### Distance to the site's neighbours, change in volume per atom and substitution energy of silver-doped crystals

Below are distance to the site's neighbours, change in volume per atom and substitution energy of 6 silver-doped crystals. All values were calculated with PET-OMAD-S+D3(BJ) using UPET 0.3.1.

| crystal | crystal structure | defect | mean distance to neighbours (Å) | change in volume (%) | substitution energy (eV) |
|---|---|---|---|---|---|
| Cs3RbF4 | Pm-3m | Ag-doped, cell of 32 atoms | 2.8013 | −0.80 | 4.375 |
| Mg3AsP | Pmm2 | Ag-doped, cell of 30 atoms | 2.6574 | −0.53 | 1.471 |
| MgSnSeS | R3m | Ag-doped, cell of 28 atoms | 2.7441 | −0.49 | 2.403 |
| ZnSnP2 | I-42d | Ag-doped, cell of 32 atoms | 2.3931 | 0.57 | 1.332 |
| ZnCd3Se4 | P-43m | Ag-doped, cell of 32 atoms | 2.5563 | 0.79 | 1.699 |
| InCuSe2 | I-42d | Ag-doped, cell of 40 atoms | 2.5566 | 1.21 | 0.241 |

As a rule, the entries with larger distances to the site's neighbours show smaller changes in volume per atom. Counterexample: Ag-doped InCuSe2, distance to the site's neighbours 2.5566 Å, change in volume per atom 1.21 %, against Ag-doped ZnSnP2, distance to the site's neighbours 2.3931 Å, change in volume per atom 0.57 %. The distance to the site's neighbours is larger for Ag-doped InCuSe2, the change in volume per atom larger. The change in volume per atom ranges from −0.80 % for Ag-doped Cs3RbF4 to 1.21 % for Ag-doped InCuSe2. Energies are given for neutral defects, with atoms exchanged with the pure elements.